## Electron affinity, band gap and ionisation energy calculated for films that contain indium

This table records the calculated electron affinity, band gap and ionisation energy for 13 films that contain indium. All calculations were done with HSE06@PBE in GPAW 26.7.0. The crystal structures had been relaxed beforehand with r2SCAN.

| crystal | crystal structure | film | electron affinity (eV) | band gap (eV) | ionisation energy (eV) |
|---|---|---|---|---|---|
| AlIn2Sb3(010) | Imm2 | 13.6 Å | 3.547 | 1.299 | 4.8 |
| InAlSb2(11-20) | R3m | 4.5 Å | 3.504 | 1.789 | 5.3 |
| In3AsP2(010) | Imm2 | 6.3 Å | 4.353 | 1.042 | 5.4 |
| AlGaInAs3(11-20) | P3m1 | 8.3 Å | 3.688 | 1.784 | 5.5 |
| Ga3InAs2P2(010) | Cm | 6.0 Å | 4.548 | 1.017 | 5.6 |
| InCl(001) | Cmcm | 6.7 Å | 2.959 | 2.699 | 5.7 |
| InP(11-20) | wurtzite | 10.4 Å | 3.775 | 1.919 | 5.7 |
| AlIn2P3(010) | Cc | 10.5 Å | 3.552 | 2.179 | 5.7 |
| AlInP2(100) | P-4m2 | 18.0 Å | 3.970 | 1.763 | 5.7 |
| AlInAsP(100) | Pmn2_1 | 6.1 Å | 4.508 | 1.293 | 5.8 |
| AlInAs2(100) | Pmn2_1 | 4.2 Å | 3.472 | 2.351 | 5.8 |
| AlInTl2Se4(100) | I-42m | 12.0 Å | 4.828 | 1.423 | 6.3 |
| InTlS2(100) | I4/mcm | 11.6 Å | 4.718 | 1.670 | 6.4 |

The electron affinity and the band gap mostly ran in opposite directions: crystals with a larger electron affinity generally showed a smaller band gap. InP(11-20) did not follow this tendency. Its electron affinity was larger than that of AlIn2Sb3(010) (3.775 eV against 3.547 eV), yet its band gap was larger, at 1.919 eV against 1.299 eV. Another exception was found for AlInTl2Se4(100) and In3AsP2(010). Although the electron affinity of AlInTl2Se4(100) was larger (4.828 eV, compared with 4.353 eV for In3AsP2(010)), its band gap of 1.423 eV was larger than the 1.042 eV of In3AsP2(010).